# Aluminium vacancies: maximum shift of a host atom and outward shift of the neighbours

Here the maximum shift of a host atom and outward shift of the neighbours of 9 aluminium vacancies are shown. Each value was calculated in MACE, with MACE-MPA-0 as the method.

```
crystal     crystal structure                                                      defect  max. shift of a host atom (Å)  mean outward shift of neighbours (Å)
CrAl                   P4/nmm                                Al vacancy, cell of 31 atoms                           0.12                                 −0.03
Al4Co2NiIr               Pmm2  Al vacancy (next to 2 Co, 4 Ir and 2 Ni), cell of 31 atoms                           0.05                                 −0.03
ThAl8Fe4               I4/mmm                 Al vacancy (10-fold site), cell of 25 atoms                           0.11                                 −0.02
LuAl8Cu4               I4/mmm                 Al vacancy (14-fold site), cell of 25 atoms                           0.08                                 −0.02
Al2Ni                   P-3m1                                Al vacancy, cell of 26 atoms                           0.06                                 −0.01
Al2O3                    R-3c                                Al vacancy, cell of 39 atoms                           0.18                                  0.15
Mg3Al2N4                 C2/c                                Al vacancy, cell of 35 atoms                           1.82                                  0.18
Al2CS                     R3m                  Al vacancy (3-fold site), cell of 27 atoms                           0.27                                  0.27
MgAlInO4                 Imma                                Al vacancy, cell of 27 atoms                           0.38                                  0.33
```

When the crystals are compared in pairs, the one with the larger outward shift of the neighbours usually also has the larger maximum shift of a host atom. An exception to this tendency is formed by the Al vacancy in Al2Ni and the Al vacancy in CrAl. The outward shift of the neighbours of the Al vacancy in Al2Ni is larger (−0.01 Å against −0.03 Å), yet its maximum shift of a host atom (0.06 Å) is smaller than that of the Al vacancy in CrAl (0.12 Å).